### Band gap and effective electron mass of crystals that contain oxygen

For 9 crystals that contain oxygen, we compute the band gap and effective electron mass with PBE, using FLEUR, and collect the results in the table below. For the geometry, we rely on a prior relaxation with PBEsol. The formula of each crystal fixes its mean atomic mass, so this column is not a result of the calculations.

```
crystal    structure  mean atomic mass (u)  band gap (eV)  electron mass (mₑ)
LaYO3           P3m1                    55           4.08                1.05
BaCaO2         P-6m2                    52           2.67                0.65
HfSnPb2O6     P4/mmm                    81           2.52                0.29
YAl2InO6         R32                    35           2.38                0.35
CuScO2          R-3m                    35           2.22                0.66
ZrSn2PbO6      Fm-3m                    63           1.81                0.26
SiGeSn2O8       P2/m                    39           1.51                0.23
Ba2SeO        P4/mmm                    92           1.46                0.41
TiO2        fluorite                    27           1.14                0.71
```

We find no clear connection between the band gap and the effective electron mass of these crystals. Of all the crystals here, LaYO3 shows the largest band gap, at 4.08 eV, while TiO2 shows the smallest band gap, at 1.14 eV.

Compared with measurements, band gaps from PBE usually come out smaller. Some of these crystals exist only on paper, and calculations like these do not reveal whether all of them can be made.